For 6 point defects in crystals that contain gallium, we calculated the change in volume per atom and distance to the site's neighbours with optB88-vdW, using SIESTA 5.4.2. The results are collected in the table that follows.

```
crystal      crystal structure                      defect  change in volume (%)  mean distance to neighbours (Å)
GaInF6                     R-3  Cd-doped, cell of 32 atoms                  0.29                            2.196
AlGa3P2N2                 P3m1                       25% S                  9.11                            2.441
LaGa2Pt3                P6/mmm                      25% Al                 −0.28                            2.584
GaIn3Sb4                    Cm                     6.25% S                 −0.88                            2.701
AlGa4In2Sb7                R3m                    4.76% Se                  0.00                            2.743
GaIn2Te3                 P-3m1                      25% Sn                  1.72                            3.202
```

Knowing the distance to the site's neighbours of a crystal here tells us little about its change in volume per atom. The change in volume per atom ranges from −0.88 % for GaIn3Sb4 with 6.25% S up to 9.11 % for AlGa3P2N2 with 25% S.